Electron affinity, ionisation energy and minimum direct gap of films with (10-10) faces

Calculations with PBEsol+D3 in SIESTA gave the electron affinity, ionisation energy and minimum direct gap listed here for 6 films with (10-10) faces.

| crystal | crystal structure | film | electron affinity (eV) | ionisation energy (eV) | minimum direct gap (eV) |
|---|---|---|---|---|---|
| SiC(10-10) | P6_3mc | 5.3 Å, H-capped | 2.05 | 5.12 | 3.1 |
| ZnTe(10-10) | – | 7 Å, Te at the surface | 3.29 | 5.24 | 1.9 |
| InAs(10-10) | wurtzite | 3.7 Å | 3.46 | 4.97 | 1.6 |
| Zn2TeSe(10-10) | – | 7 Å, Se at the surface | 3.65 | 5.80 | 2.1 |
| HgTe(10-10) | wurtzite | 8.0 Å | 3.88 | 5.02 | 1.1 |
| InN(10-10) | wurtzite | 9.3 Å | 4.74 | 5.21 | 0.5 |

The largest minimum direct gap in the table belongs to SiC(10-10), at 3.1 eV, and the smallest to InN(10-10), at 0.5 eV. A larger electron affinity is, as a rule, accompanied by a smaller minimum direct gap. Zn2TeSe(10-10) departs from this pattern relative to ZnTe(10-10). Its electron affinity is larger, 3.65 eV against 3.29 eV, while its minimum direct gap is larger, 2.1 eV against 1.9 eV.